The table below lists the band gap, electron affinity and ionisation energy of 8 films that contain magnesium, calculated with PBE+D3 in VASP. The relaxation of the structures was done separately, with PBE, before these calculations.

| crystal | crystal structure | film | band gap (eV) | electron affinity (eV) | ionisation energy (eV) |
|---|---|---|---|---|---|
| MgSiO3(10-11) | R-3 | 8.0 Å | 3.1 | 2.4 | 5.48 |
| CaMgS2(10-10) | R-3m | 4.5 Å | 2.3 | 2.8 | 5.07 |
| MgCdSe2(11-20) | P3m1 | 6.5 Å | 2.2 | 3.8 | 5.97 |
| MgCdTe2(11-20) | R3m | 7.0 Å | 1.8 | 3.6 | 5.49 |
| Mg2SnO4(100) | Pbam | 7.8 Å | 1.7 | 4.9 | 6.53 |
| MgZnO2(110) | P4/mmm | 8.6 Å | 1.2 | 3.4 | 4.59 |
| Mg2ZnCdO4(010) | Amm2 | 12.0 Å | 1.0 | 4.4 | 5.45 |
| MgGeN2(11-20) | P3m1 | 4.9 Å | 0.8 | 4.4 | 5.22 |

- The electron affinity ranges from 2.4 eV for MgSiO3(10-11) to 4.9 eV for Mg2SnO4(100).
- The band gap and the electron affinity mostly move in opposite directions here: when the band gap is larger, the electron affinity tends to be smaller.
- This does not hold for MgCdSe2(11-20) and MgZnO2(110). Although MgCdSe2(11-20) has a larger band gap, 2.2 eV against 1.2 eV, its electron affinity of 3.8 eV is larger than the 3.4 eV of MgZnO2(110).